PBE calculations in the unnamed code supply the densities for the 10 crystals that contain lanthanum of this table. The mean atomic mass is not a calculated result but follows from the formula.

| crystal | structure | mean atomic mass (u) | density (g/cm³) |
|---|---|---|---|
| LaY | R3m | 113.91 | 5.4 |
| LaNi2Si2 | I4/mmm | 62.49 | 6.3 |
| LaScTa2Se8 | Cm | 98.13 | 5.7 |
| CsLaZnTe3 | Cmcm | 120.00 | 4.9 |
| La2TiAlS6 | P4/mmm | 54.50 | 4.4 |
| LaYAl2O6 | R32 | 37.78 | 5.8 |
| La2CdNiSb4 | P-4m2 | 117.00 | 7.4 |
| La3YAl4O12 | Im-3m | 40.28 | 6.2 |
| CaLaTi2O6 | Fm-3m | 37.07 | 5.1 |
| La2SbClF2 | P4mm | 78.84 | 5.8 |

At 7.4 g/cm³, the density of La2CdNiSb4 is the highest in the table. That of La2TiAlS6, at 4.4 g/cm³, is the lowest. In this table, the mean atomic mass and the density show no clear relation.